Computed elastic constant C12, maximum zone-centre phonon frequency without LO shift and density of crystals of space group I4/mmm that contain fluorine

In the following table you will find 13 crystals of space group I4/mmm that contain fluorine together with their elastic constant C12, maximum zone-centre phonon frequency without LO shift and density. All of these numbers were calculated with PET-MAD-S 1.6 in UPET.

```
crystal     C12 (GPa)  max. phonon at Γ, no LO shift (cm⁻¹)  density (g/cm³)
Cd2PbF6          88.8                                   382            7.037
SrCa2F6          62.6                                   405            3.613
Na2Li3F5         38.5                                   595            2.699
Ag5Cl4F          35.4                                   221            5.415
Cs2AuF4          34.4                                   401            5.844
Na2MgF4          22.7                                   598            2.798
Cd3Br4F2         22.6                                   509            4.265
K2AgF4           21.4                                   495            3.553
Cu3Br4F2         20.0                                   568            4.498
Ca3Br4F2         14.0                                   474            2.615
K2MgCl2F2         8.1                                   556            2.155
K2ZnCl2F2         7.8                                   487            2.582
Li3ScCl4F2        6.3                                   849            1.623
```

A higher elastic constant C12 usually goes with a higher density here. Na2Li3F5 and Cu3Br4F2 go against this: with 38.5 GPa against 20.0 GPa, Na2Li3F5 has the higher elastic constant C12, while its density (2.699 g/cm³) is lower than that of Cu3Br4F2 (4.498 g/cm³).